Calculated ionisation energy, electron affinity and minimum direct gap of films that contain germanium

Calculated values of the ionisation energy, electron affinity and minimum direct gap are reported here for 13 films that contain germanium. All calculations used PBE+D3(BJ) as implemented in CP2K.

```
crystal         crystal structure                               film  ionisation energy (eV)  electron affinity (eV)  minimum direct gap (eV)
GeSn(110)             zinc blende                    4.3 Å, H-capped                     4.9                     3.4                    1.766
SiGeC(010)                   Imm2                              3.4 Å                     3.9                     3.6                    0.350
Ge3H(111)                       –   10 Å, H-capped, H at the surface                     4.5                     3.9                    0.506
GeSn3(11-20)                 P3m1                    9.1 Å, H-capped                     4.8                     4.0                    0.772
Si2GeC(11-20)                 R3m                              3.5 Å                     4.9                     4.1                    1.068
GeSnPbC(11-20)                R3m                              4.1 Å                     4.7                     4.1                    0.575
GeO2(0001)                 P3_221                              9.5 Å                     8.3                     5.0                    3.488
Ge3Br(111)                      –  10 Å, H-capped, Br at the surface                     5.5                     5.3                    0.199
Ga2SiGeO7(010)                 Cm                              4.1 Å                     6.2                     5.5                    0.716
Ge3Cl(111)                      –  10 Å, H-capped, Cl at the surface                     6.0                     5.6                    0.326
Ge3N4(0001)                P6_3/m                              4.7 Å                     6.2                     5.9                    0.317
GeSnO4(100)               P-42_1m                              9.2 Å                     8.0                     6.7                    1.298
Ge3F(111)                       –   10 Å, H-capped, F at the surface                     7.2                     7.0                    0.261
```

Of all entries, the electron affinity is largest for Ge3F(111), at 7.0 eV, and smallest for GeSn(110), at 3.4 eV. Crystals with a higher ionisation energy tend to have a larger electron affinity as well.

The tendency does not hold for GeO2(0001) compared with Ge3N4(0001). Although the ionisation energy of GeO2(0001) is higher, 8.3 eV as opposed to 6.2 eV, its electron affinity of 5.0 eV is smaller than the 5.9 eV of Ge3N4(0001). A mean electron affinity of 3.9 eV is found for the 3 entries that contain carbon, as against 5.2 eV for the others.